### Minimum direct gap and mean nearest-neighbour distance of crystals that contain indium

We calculate the minimum direct gap and mean nearest-neighbour distance of 15 crystals that contain indium. We use rVV10 and run the calculations in the unnamed plane-wave code. The table below shows the results.

```json
[
  {"crystal": "InS", "structure": "P-6m2", "minimum direct gap (eV)": 0.35, "mean nearest-neighbour distance (Å)": 2.57},
  {"crystal": "In2Ge2O5", "structure": "P-3m1", "minimum direct gap (eV)": 0.39, "mean nearest-neighbour distance (Å)": 2.27},
  {"crystal": "AlGa2In3Se3S3", "structure": "Cm", "minimum direct gap (eV)": 0.39, "mean nearest-neighbour distance (Å)": 2.52},
  {"crystal": "InGeBi3Se7", "structure": "P3m1", "minimum direct gap (eV)": 0.39, "mean nearest-neighbour distance (Å)": 2.88},
  {"crystal": "GaInBN3", "structure": "Amm2", "minimum direct gap (eV)": 0.39, "mean nearest-neighbour distance (Å)": 1.70},
  {"crystal": "InB3N4", "structure": "Imm2", "minimum direct gap (eV)": 0.42, "mean nearest-neighbour distance (Å)": 1.53},
  {"crystal": "InBiTe2Se", "structure": "R3m", "minimum direct gap (eV)": 0.47, "mean nearest-neighbour distance (Å)": 3.02},
  {"crystal": "InGeBi3Te7", "structure": "P3m1", "minimum direct gap (eV)": 0.51, "mean nearest-neighbour distance (Å)": 3.09},
  {"crystal": "InB2PN2", "structure": "Amm2", "minimum direct gap (eV)": 0.54, "mean nearest-neighbour distance (Å)": 1.62},
  {"crystal": "InF", "structure": "rock salt", "minimum direct gap (eV)": 0.96, "mean nearest-neighbour distance (Å)": 2.76},
  {"crystal": "ScInGeS4", "structure": "R3m", "minimum direct gap (eV)": 1.00, "mean nearest-neighbour distance (Å)": 2.55},
  {"crystal": "AlIn3Se4", "structure": "P1", "minimum direct gap (eV)": 1.18, "mean nearest-neighbour distance (Å)": 2.60},
  {"crystal": "AlInP2", "structure": "Pmc2_1", "minimum direct gap (eV)": 1.41, "mean nearest-neighbour distance (Å)": 2.43},
  {"crystal": "MgIn2O4", "structure": "spinel", "minimum direct gap (eV)": 1.66, "mean nearest-neighbour distance (Å)": 2.10},
  {"crystal": "InBiI2Br4", "structure": "P1", "minimum direct gap (eV)": 1.90, "mean nearest-neighbour distance (Å)": 2.83}
]
```

InB3N4 shows the smallest mean nearest-neighbour distance, 1.53 Å. InGeBi3Te7 shows the largest, 3.09 Å. Compare the minimum direct gap with the mean nearest-neighbour distance. No clear trend links them in this set.